For 12 point defects in crystals that contain zinc, we calculated change in volume per atom and distance to the site's neighbours with PET-OMat-S as implemented in UPET, and the results are collected below.

```
crystal	crystal structure	defect	change in volume (%)	mean distance to neighbours (Å)
MgZn3O4	P3m1	Y-doped, cell of 32 atoms	3.55	2.1360
Mg4ZnO5	R-3m	Au-doped, cell of 40 atoms	2.57	2.2921
Zn2PN3	Cmc2_1	6.25% Hg	1.65	2.2761
YZnCuP2	P3m1	Sr-doped, cell of 30 atoms	1.62	3.1403
Zn2Ag	P6_3/mmc	12.5% Ga	1.54	2.6180
ZnCdSn2O6	R3	Bi-doped, cell of 40 atoms	1.36	2.2591
Mg2Zn3CdO6	P3m1	In-doped, cell of 48 atoms	0.51	2.2764
Zn2SeS	P-4m2	6.25% Mn	0.45	2.4648
Zn5Cd3S8	P3m1	Al-doped, cell of 48 atoms	0.32	2.3169
MgZnO2	Pmmm	Cu-doped, cell of 48 atoms	0.09	2.1556
HfZn2SnO6	R3	Ga-doped, cell of 40 atoms	-0.37	1.9411
Zn8Se3S5	P3m1	12.5% Cu	-1.50	2.3845
```

Sorting the table by distance to the site's neighbours does not bring the change in volume per atom into any clear order. With distances to the site's neighbours of 2.1360 Å and 2.1556 Å, Y-doped MgZn3O4 and Cu-doped MgZnO2 are almost alike in this respect, yet their changes in volume per atom differ clearly (3.55 % and 0.09 %). For the distance to the site's neighbours, the extremes are Sr-doped YZnCuP2 (3.1403 Å) and Ga-doped HfZn2SnO6 (1.9411 Å).